### Band gaps of crystals that contain zinc: calculated values

I calculated the band gaps of 9 crystals that contain zinc with revTPSS, using VASP, and the values are collected below. Before these calculations, the structures were relaxed with r2SCAN. The mean atomic mass requires no calculation beyond the formula itself.

| crystal | structure | band gap (eV) | mean atomic mass (u) |
|---|---|---|---|
| LaZn3Pb2 | P6/mmm | 0.0 | 124.9 |
| Zn4Cd2SnPbTe8 | Pm | 0.9 | 114.6 |
| La2Zn6SiPb3 | P-6m2 | 0.0 | 110.0 |
| ZnCd6HgSe8 | P1 | 0.6 | 98.3 |
| Zn2TeSe | P4/mmm | 0.0 | 84.3 |
| ZnCd2Se2S | Cm | 1.0 | 80.0 |
| Zn5TeSe4 | I-4m2 | 1.2 | 77.0 |
| Rb4ZnAsP | R3m | 0.9 | 73.3 |
| ZnIn2S4 | spinel | 1.5 | 60.5 |

In general, where the mean atomic mass is higher, the band gap tends to be smaller. One exception is Zn4Cd2SnPbTe8: its mean atomic mass is higher than that of Zn2TeSe (114.6 u against 84.3 u), yet its band gap is larger (0.9 eV against 0.0 eV). For the 3 crystals that contain lead, the band gap averages 0.3 eV, while the others average 0.9 eV.